Calculated mean nearest-neighbour distance and density of crystals that contain niobium

The table below gives the mean nearest-neighbour distance and density of 21 crystals that contain niobium. All values were obtained from PBEsol calculations carried out in the unnamed plane-wave code.

```
crystal               mean nearest-neighbour distance (Å)  density (g/cm³)
Nb2S5 (Pmmn)                                       2.2543             3.05
Sr2NbInS6 (Pmm2)                                   2.5054             3.81
NbSbS4 (Cmmm)                                      2.4626             4.22
NbMoO5 (Amm2)                                      1.8957             4.77
ZrNbMo2Si8 (Amm2)                                  2.5254             5.68
Sr5CaNb2O8 (I4/mmm)                                2.4037             5.73
Ti3NbC4 (Pm-3m)                                    2.1692             5.79
Nb2P2SeS (Imm2)                                    2.4838             6.04
BaNbSb2 (I4/mmm)                                   3.0232             6.80
TiNbAlMo (F-43m)                                   2.7496             6.84
Nb3SnPb2O9 (P-3m1)                                 2.1800             8.06
NbWO4 (P-42_1m)                                    1.9921             8.29
Nb2Al3Ir (P6_3/mmc)                                2.6019             8.32
ZrNb2Pb3O9 (Cm)                                    2.1317             8.49
TiNbMo2 (F-43m)                                    2.7374             8.75
Ta2NbSi2Ge4 (C222)                                 2.6018             9.65
ZrHfTa2Nb2V2C8 (R3m)                               2.1890             9.79
ZrHf2NbN4 (Cmmm)                                   2.2376            11.00
Hf3NbN4 (Pmmm)                                     2.2197            12.69
Hf4NbN5 (R-3m)                                     2.2302            12.97
Nb3AgPtW3 (Pmmm)                                   2.7600            14.40
```

The highest density in the table is that of Nb3AgPtW3 (14.40 g/cm³), and the lowest is that of Nb2S5 (3.05 g/cm³). Within this set, the mean nearest-neighbour distance does not vary with the density in any systematic way.